## Crystals of two elements: density and mean nearest-neighbour distance

We compute the density and mean nearest-neighbour distance of 7 crystals of two elements with revTPSS, using VASP, and collect the results in the table. The column for mean atomic mass follows directly from each formula and involves no calculation of the crystal.

| crystal | structure | mean atomic mass (u) | density (g/cm³) | mean nearest-neighbour distance (Å) |
|---|---|---|---|---|
| WSb | NiAs type | 152.80 | 12.024 | 2.705 |
| Zr2Cu | I4/mmm | 82.00 | 7.222 | 2.826 |
| Ge2Sn3 | P4/mbm | 100.28 | 7.197 | 2.970 |
| SnC | P6_3mc | 65.36 | 6.699 | 2.190 |
| Ge7Sn5 | C2 | 91.83 | 6.344 | 2.600 |
| Mg2Sn | P6_3/mmc | 55.77 | 4.087 | 2.970 |
| CaSi2 | P4_132 | 32.08 | 2.496 | 2.603 |

The mean nearest-neighbour distance barely separates Ge7Sn5 (2.600 Å) from CaSi2 (2.603 Å), yet their density differs clearly, at 6.344 g/cm³ and 2.496 g/cm³. Across the table, the mean nearest-neighbour distance gives no clear guide to the density.